Calculations with PBEsol in the unnamed code gave transverse speed of sound, density and lattice parameter b for 8 crystals of space group Ima2, as tabulated below. Mean atomic mass is taken from the formula and is not an output of the calculations.

\begin{tabular}{lrrrr}
\hline
crystal & mean atomic mass (u) & transverse speed of sound (km/s) & density (g/cm³) & b (Å) \\
\hline
HfWSi & 130.14 & 2.90 & 13.51 & 6.21 \\
HfTaSi & 129.17 & 3.12 & 12.73 & 6.30 \\
CoSnPb & 128.28 & 2.05 & 11.24 & 6.42 \\
HfMoSi & 100.84 & 3.24 & 10.45 & 6.22 \\
ZrTaSi & 100.09 & 3.48 & 9.67 & 6.33 \\
HfNbSi & 99.83 & 3.48 & 9.76 & 6.31 \\
InCuSe2 & 84.08 & 1.92 & 5.81 & 8.16 \\
Lu2SO2 & 82.80 & 2.53 & 8.58 & 5.80 \\
\hline
\end{tabular}

The 5 entries that contain silicon have an average transverse speed of sound of 3.24 km/s, compared with 2.17 km/s for all other entries. In this table, transverse speed of sound and lattice parameter b show no clear relation.